For this exercise we calculated the density, mean nearest-neighbour distance and formation energy of 16 crystals of space group P3m1 with r2SCAN, using GPAW 26.7.0, and collected the results in the table. The mean atomic mass in the table is not a result of the calculations. It follows from the formula alone.

```
crystal     density (g/cm³)  mean atomic mass (u)  mean nearest-neighbour distance (Å)  formation energy (eV/atom)
InAuSb2                7.30                138.83                                 2.72                        0.02
YGaN2                  5.21                 46.66                                 2.04                       -0.98
In6Sb5As               5.62                114.39                                 2.78                       -0.26
Zn3HgTe2S2             5.86                 89.51                                 2.47                       -0.54
CuPdSnBi               9.94                124.41                                 2.69                       -0.16
Ga3InSb4               5.57                101.38                                 2.68                       -0.22
MgHg2S3                5.76                 86.94                                 2.51                       -0.72
Mg4Se3S                3.00                 45.77                                 2.52                       -1.52
Ti3Ta2Cu5              9.17                 82.32                                 2.65                        0.18
CoCuAgIr              12.76                105.64                                 2.62                        0.16
ZnPbS2                 5.35                 84.17                                 2.46                       -0.68
ZrTa5CN5              13.67                 89.83                                 2.20                       -1.20
Si3Sn2C                4.41                 55.61                                 2.22                        0.37
Ti3Nb2Cu5              7.25                 64.71                                 2.65                        0.17
Ga4SbAs3               5.34                 78.18                                 2.48                       -0.36
Ga2InBi2Sb             6.68                132.33                                 2.73                       -0.11
```

The mean nearest-neighbour distance ranges from 2.04 Å for YGaN2 to 2.78 Å for In6Sb5As. In most cases, the crystal with the larger mean nearest-neighbour distance also has the higher mean atomic mass.

The tendency does not hold for Mg4Se3S and ZrTa5CN5. The mean nearest-neighbour distance of Mg4Se3S is larger, 2.52 Å against 2.20 Å, but its mean atomic mass, 45.77 u, is lower than that of ZrTa5CN5, 89.83 u. Although MgHg2S3 and Mg4Se3S agree closely in mean nearest-neighbour distance (2.51 Å and 2.52 Å), the mean atomic mass of MgHg2S3 is 86.94 u and that of Mg4Se3S is 45.77 u.